For 12 crystals that contain yttrium, density, formation energy and volume per atom were computed with MACE at the MACE-MPA-0+D3(BJ) level and are collected below.

```
crystal        structure  density (g/cm³)  formation energy (eV/atom)  volume per atom (Å³)
La2Y2ScAl3O12        P-4            5.787                       −3.57                  11.1
YGaO3               R-3c            6.150                       −2.89                  11.2
YAl2CNO             R-3m            4.232                       −1.66                  12.1
Y2Sc3N5             C2/m            5.040                       −1.97                  12.6
Y2AsPO8            I-4m2            4.445                       −2.93                  12.8
LaYTaNbO8             C2            6.613                       −3.39                  13.2
Y3TaO7              Cmcm            6.342                       −3.63                  13.3
LuYO3             I4/mcm            7.576                       −3.52                  13.7
LaY2AlO6              Cm            5.333                       −3.45                  13.7
GdYO3               P3m1            7.068                       −3.72                  13.8
Ba2YNbO6          P4/mmm            5.937                       −3.21                  15.5
YCuS2               R-3m            3.586                       −1.33                  25.1
```

The tabulated values show no consistent link between volume per atom and density. The density of a crystal is its mean atomic mass over its volume per atom. For mass in u and volume in Å³, a factor of 1.6605 converts the result to g/cm³. As with any such calculation, the results leave open whether all of these crystals can be made. Several exist only on paper.